Properties of crystals of space group P6_3/mmc: mean nearest-neighbour distance and density

The following entries cover 12 crystals of space group P6_3/mmc. Their mean nearest-neighbour distance and density are calculated values, obtained with revTPSS in VASP 6.6.1. The column of mean atomic mass is fixed by the formula of each crystal and is not a computed result.

```
crystal  mean nearest-neighbour distance (Å)  density (g/cm³)  mean atomic mass (u)
Ba                                      4.45             3.65                 137.3
Ga2Sn                                   2.88             6.88                  86.1
Sn                                      2.84             5.59                 118.7
Pt3Sn                                   2.82            18.13                 176.0
Ni2Sn                                   2.49             9.74                  78.7
Ge                                      2.47             5.20                  72.6
TiMn2                                   2.44             7.18                  52.6
CuSe                                    2.36             6.00                  71.3
Si                                      2.35             2.32                  28.1
Ni2Ge                                   2.35             9.42                  63.3
SnO2                                    1.92             2.86                  50.2
C                                       1.54             3.52                  12.0
```

- Of the crystals listed, Ba has the largest mean nearest-neighbour distance, at 4.45 Å, and C the smallest, at 1.54 Å.
- A larger mean nearest-neighbour distance generally goes with a higher mean atomic mass in this table, with some exceptions.
- The tendency does not hold for Ga2Sn and Pt3Sn. With a mean nearest-neighbour distance of 2.88 Å, Ga2Sn exceeds Pt3Sn (2.82 Å), while its mean atomic mass of 86.1 u is lower than the 176.0 u of Pt3Sn.